This table holds calculated longitudinal speed of sound, shear modulus, formation energy and Poisson's ratio for 6 crystals of space group Pa-3. The method was PBE+D3(BJ), run in VASP 6.6.1.

```
crystal,longitudinal speed of sound (km/s),shear modulus (GPa),formation energy (eV/atom),Poisson's ratio
ZrTe2,3.8,20.04,-0.5898,0.37
PtSe2,4.1,36.41,-0.2168,0.37
ZrSe2,4.6,26.83,-1.0659,0.36
NiTe2,4.1,37.19,-0.2353,0.32
PtAs2,5.1,90.45,-0.5304,0.25
RuSe2,5.9,100.17,-0.4822,0.23
```

RuSe2 has the highest longitudinal speed of sound in the table, at 5.9 km/s. ZrTe2 has the lowest longitudinal speed of sound, at 3.8 km/s. Compare the Poisson's ratio with the longitudinal speed of sound. In most cases the crystal whose Poisson's ratio is higher has the lower longitudinal speed of sound. ZrSe2 is an exception. Its Poisson's ratio is higher than that of NiTe2 (0.36 against 0.32). Yet its longitudinal speed of sound is higher: 4.6 km/s against 4.1 km/s.